Calculated electron affinity and minimum direct gap for films that contain sulfur

We calculate the electron affinity and minimum direct gap of 6 films that contain sulfur with PBE+D3, running GPAW, and collect the results in this table. A prior relaxation with PBEsol provides the crystal structures for these calculations.

\begin{tabular}{lrrrr}
\hline
crystal & crystal structure & film & electron affinity (eV) & minimum direct gap (eV) \\
\hline
CdZnS2(11-20) & P3m1 & 5.9 Å & 3.9 & 2.290 \\
ZnS(11-20) & wurtzite & 7.6 Å & 3.4 & 2.822 \\
Cd3TeSeS(010) & Cm & 8.7 Å & 4.1 & 1.528 \\
HgS(110) & zinc blende & 18.7 Å & 5.2 & 0.281 \\
Cd2SeS(110) & P4/mmm & 5.5 Å & 4.6 & 1.667 \\
Zn2TeS(11-20) & P3m1 & 8.1 Å & 3.4 & 2.021 \\
\hline
\end{tabular}

Averaged over the 3 crystals that contain zinc, the electron affinity comes to 3.6 eV. The other crystals give a mean of 4.6 eV. In most cases, a crystal whose electron affinity is larger has a smaller minimum direct gap. CdZnS2(11-20) and Zn2TeS(11-20) run against this tendency: CdZnS2(11-20) has the larger electron affinity (3.9 eV against 3.4 eV), yet its minimum direct gap is larger (2.290 eV against 2.021 eV).